Computed minimum direct gaps of selected crystals of four elements

For 11 crystals of four elements, the minimum direct gaps were calculated with WC using FLEUR, and the results are collected in the table below. The geometries come from an earlier relaxation with HSE06. Unlike the other columns, the mean atomic mass was not calculated. It is fixed by the formula of each crystal.

| crystal | structure | minimum direct gap (eV) | mean atomic mass (u) |
|---|---|---|---|
| AlAu2BSe4 | I-4 | 0.2 | 93.45 |
| CdSnPb2Se4 | R3m | 0.2 | 120.18 |
| SrCuSeF | P4/nmm | 1.1 | 62.28 |
| Al2CuAsSe2 | I-4m2 | 0.6 | 58.40 |
| Sr2NbAlO6 | Fm-3m | 3.1 | 39.11 |
| GaInCu2S4 | I-4 | 0.4 | 54.98 |
| La2MgGeO6 | R-3 | 4.5 | 47.07 |
| Al2CuAsTe2 | I-4m2 | 0.8 | 74.61 |
| TiZn2GeO6 | R3 | 3.0 | 34.73 |
| SrGaSiH | P3m1 | 1.1 | 46.61 |
| TiZn2PbO6 | R3 | 1.8 | 48.18 |

There is a general tendency for the mean atomic mass to fall as the minimum direct gap rises: a larger minimum direct gap mostly goes with a lower mean atomic mass. The trend does not hold everywhere. Compare SrCuSeF and GaInCu2S4, with a minimum direct gap of 1.1 eV and 0.4 eV respectively. Although SrCuSeF has the larger minimum direct gap, its mean atomic mass of 62.28 u is higher than the 54.98 u found for GaInCu2S4. The same is true of La2MgGeO6 and TiZn2GeO6. With a minimum direct gap of 4.5 eV, La2MgGeO6 sits above TiZn2GeO6 at 3.0 eV, yet the mean atomic mass of La2MgGeO6 (47.07 u) is higher than that of TiZn2GeO6 (34.73 u). The mean minimum direct gap is 3.1 eV among the 4 crystals that contain oxygen and 0.6 eV among the remainder.